### Computed mean nearest-neighbour distance and shear modulus for crystals that contain sulfur

The following table gives mean nearest-neighbour distance and shear modulus for 10 crystals that contain sulfur. The values were obtained with Stillinger-Weber, as implemented in LAMMPS. Mean atomic masses are obtained from the chemical formula, not from the calculations.

| crystal | structure | mean nearest-neighbour distance (Å) | shear modulus (GPa) | mean atomic mass (u) |
|---|---|---|---|---|
| Hg6Te3SeS2 | P31m | 2.6195 | 16.2 | 144 |
| Cd3HgTe3S | Ima2 | 2.6571 | 21.3 | 119 |
| Cd3HgTe3S | Pmm2 | 2.6695 | 20.6 | 119 |
| Zn4Hg4Te5S3 | P3m1 | 2.5513 | 19.1 | 112 |
| ZnHg5SeS5 | P2 | 2.4760 | 22.2 | 109 |
| Cd3Hg3SeS5 | Cm | 2.5361 | 30.8 | 98 |
| Cd3TeSeS | Cc | 2.5966 | 28.7 | 96 |
| ZnHgS2 | Pmn2_1 | 2.3943 | 27.1 | 83 |
| ZnCd3Se2S2 | Pmm2 | 2.4828 | 36.1 | 78 |
| Zn2CdS3 | I-4m2 | 2.3824 | 29.8 | 57 |

The largest mean nearest-neighbour distance belongs to Cd3HgTe3S (Pmm2) (2.6695 Å). The smallest belongs to Zn2CdS3 (2.3824 Å). As a tendency, the mean nearest-neighbour distance is larger for the crystals with a higher mean atomic mass. ZnHg5SeS5 and Cd3TeSeS run against this tendency. The mean atomic mass is 109 u for ZnHg5SeS5 and 96 u for Cd3TeSeS, but the mean nearest-neighbour distance of ZnHg5SeS5, 2.4760 Å, is smaller than that of Cd3TeSeS, 2.5966 Å.